### Calculated mean nearest-neighbour distance and density for crystals of four elements

We calculate the mean nearest-neighbour distance and density of 9 crystals of four elements with PBEsol, running VASP, and collect the results in this table. The mean atomic mass column needs only the formula of each crystal, not a calculation.

| crystal | structure | mean nearest-neighbour distance (Å) | mean atomic mass (u) | density (g/cm³) |
|---|---|---|---|---|
| KNa3Al2In2 | P-4m2 | 3.1275 | 49 | 3.385 |
| SnPb2TeS2 | C2/m | 2.9323 | 121 | 7.279 |
| Al2GaInSb4 | R3m | 2.6784 | 91 | 4.952 |
| Li2Zn2SbP | P-4m2 | 2.5426 | 50 | 4.583 |
| ZnHgSeS | Pmm2 | 2.4251 | 94 | 6.580 |
| GaInCu2Se4 | I-4 | 2.4225 | 78 | 5.710 |
| Sr2TiPtO6 | I4/m | 2.0762 | 51 | 7.131 |
| LiZn3SbO6 | R-3c | 1.9816 | 38 | 5.456 |
| CaSnBN | P4/nmm | 1.9359 | 46 | 4.430 |

- SnPb2TeS2 has the highest density in the table, at 7.279 g/cm³, and KNa3Al2In2 has the lowest, at 3.385 g/cm³.
- A higher density generally goes with a higher mean atomic mass in this table.
- The tendency does not hold for Sr2TiPtO6 and Al2GaInSb4. Although Sr2TiPtO6 has a higher density (7.131 g/cm³, against 4.952 g/cm³ for Al2GaInSb4), its mean atomic mass of 51 u is lower than the 91 u of Al2GaInSb4.
- Al2GaInSb4 is less dense than Sr2TiPtO6 despite its heavier atoms. The reason is the volume per atom, 30.4 Å³ for Al2GaInSb4 against 12.0 Å³ for Sr2TiPtO6.

Whether all of these crystals can be made lies outside what these calculations show. Some are known only on paper.